## Calculated density and volume per atom for crystals of space group I4mm

For 7 crystals of space group I4mm, we calculated the density and volume per atom with EAM in LAMMPS 22 Jul 2025, and the results are gathered in the table below. The mean atomic mass follows from the formula and does not depend on the calculations.

| crystal | mean atomic mass (u) | density (g/cm³) | volume per atom (Å³) |
|---|---|---|---|
| Fe2Co3Ni2 | 58 | 8.6 | 11.2 |
| TaWMo | 154 | 15.5 | 16.4 |
| Au6Pt6WMo3 | 176 | 17.7 | 16.5 |
| CoNi2Pd2 | 78 | 10.2 | 12.7 |
| FeCoNi | 58 | 8.6 | 11.2 |
| Ta2WMo2 | 148 | 14.8 | 16.6 |
| Au3Pt3WMo | 182 | 18.2 | 16.6 |

There is a general tendency for the volume per atom to be larger in crystals whose mean atomic mass is higher. An exception appears with Au6Pt6WMo3 and Ta2WMo2. The volume per atom of Au6Pt6WMo3 is smaller (16.5 Å³, against 16.6 Å³ for Ta2WMo2), even though Au6Pt6WMo3 has the higher mean atomic mass (176 u, against 148 u).